The table lists the formation energy, density and minimum optical phonon frequency of 13 crystals of two elements, calculated with SevenNet-l3i5 in SevenNet 0.13.0. Of the listed quantities, the mean atomic mass is the one that does not depend on the calculations, since the formula determines it.

```
crystal   structure  formation energy (eV/atom)  density (g/cm³)  min. optical phonon at Γ (cm⁻¹)  mean atomic mass (u)
Co3Pt    Cu3Au type                       −0.08            12.67                              −58                  93.0
Nb2Se5         C2/m                       −0.46             3.96                              −49                  83.0
Si7Sn5         P3m1                        0.18             4.14                               32                  65.8
TiMo6          Fmmm                       −0.04             9.27                               34                  89.1
Ni5Pd         P-6m2                        0.05             9.43                               60                  66.6
Ge7Sn         P-43m                        0.01             5.20                               67                  78.4
Ta2As3         C2/m                       −0.45            10.20                               67                 117.3
NbPt8        I4/mmm                       −0.39            19.14                               82                 183.7
Zr3P4         I-43d                       −1.06             5.36                               87                  56.8
CoCu3          Pmmm                        0.09             8.93                              105                  62.4
Fe2Ni5         C2/m                       −0.08             8.75                              118                  57.9
CoSi           Pnma                       −0.55             6.23                              141                  43.5
GeO2         rutile                       −1.61             5.95                              155                  34.9
```

As a tendency, a higher mean atomic mass goes with a lower minimum optical phonon frequency. A few crystals may depart from it. An exception can be seen in NbPt8 and Si7Sn5. With a mean atomic mass of 183.7 u against 65.8 u, NbPt8 has the higher mean atomic mass, and still its minimum optical phonon frequency is higher: 82 cm⁻¹ against 32 cm⁻¹ for Si7Sn5. Likewise, the tendency does not hold for Ta2As3 and Nb2Se5. Ta2As3 has the higher mean atomic mass of the two (117.3 u, while Nb2Se5 has 83.0 u), and yet its minimum optical phonon frequency (67 cm⁻¹) is higher than that of Nb2Se5 (−49 cm⁻¹). The highest minimum optical phonon frequency belongs to GeO2, at 155 cm⁻¹. The lowest minimum optical phonon frequency belongs to Co3Pt, at −58 cm⁻¹. The phonon frequencies in the table follow one convention: a negative number stands for an imaginary frequency, and an imaginary frequency means that the structure is unstable in this form.